### Results for crystals of space group P-43m that contain antimony, band gap, density and lattice parameter a

Here are the calculated band gap, density and lattice parameter a for 9 crystals of space group P-43m that contain antimony, obtained with r2SCAN in the unnamed plane-wave code. The mean atomic masses are taken from the formulas and were not calculated.

| crystal | mean atomic mass (u) | band gap (eV) | density (g/cm³) | a (Å) |
|---|---|---|---|---|
| Y4Sb2S3 | 77.26 | 0.211 | 3.77 | 6.74 |
| In4Bi3Sb | 151.00 | 0.000 | 6.65 | 6.71 |
| Li8Ag4BiSb3 | 66.33 | 0.199 | 5.97 | 6.66 |
| In4Sb3As | 112.44 | 0.000 | 5.58 | 6.45 |
| LuY3Ni4Sb4 | 96.96 | 0.372 | 7.71 | 6.30 |
| In4SbP3 | 84.25 | 0.343 | 5.01 | 6.07 |
| Al4Sb3P | 63.02 | 1.213 | 3.88 | 6.00 |
| Ga4Sb3P | 84.39 | 0.219 | 5.29 | 5.96 |
| B4Sb3P | 54.94 | 0.936 | 5.60 | 5.07 |

- The lattice parameter a ranges from 5.07 Å for B4Sb3P to 6.74 Å for Y4Sb2S3.
- In most cases, the crystal with the larger band gap has the smaller lattice parameter a.
- Y4Sb2S3 and In4Sb3As go against this. The band gap of Y4Sb2S3 is larger (0.211 eV against 0.000 eV), but its lattice parameter a is larger (6.74 Å against 6.45 Å).
- The 4 crystals that contain phosphorus have a mean lattice parameter a of 5.78 Å. For the others the mean is 6.57 Å.